This table collects calculated mean nearest-neighbour distance and band gap for 8 crystals of four elements. The calculations used PBE+D3(BJ) and were carried out in Quantum ESPRESSO.

| crystal | structure | mean nearest-neighbour distance (Å) | band gap (eV) |
|---|---|---|---|
| AlGa2In3Se6 | Cm | 2.569 | 0.9 |
| Cd4SiSnO8 | F-43m | 1.953 | 0.6 |
| AlInSbP | R3m | 2.481 | 0.2 |
| Al3B3Sb2N4 | P3m1 | 1.928 | 0.0 |
| GaInSbP | R3m | 2.483 | 0.0 |
| Li4Ga4Se7S | P3m1 | 2.430 | 0.0 |
| GaSbTeSe2 | R3m | 2.761 | 0.0 |
| AlTlTeSe | R3m | 2.642 | 0.0 |

The largest and smallest values of mean nearest-neighbour distance are found for GaSbTeSe2 (2.761 Å) and Al3B3Sb2N4 (1.928 Å) respectively. No consistent trend links the mean nearest-neighbour distance to the band gap across these crystals. Cd4SiSnO8 and Al3B3Sb2N4 have nearly the same mean nearest-neighbour distance (1.953 Å and 1.928 Å) but clearly different band gap (0.6 eV and 0.0 eV).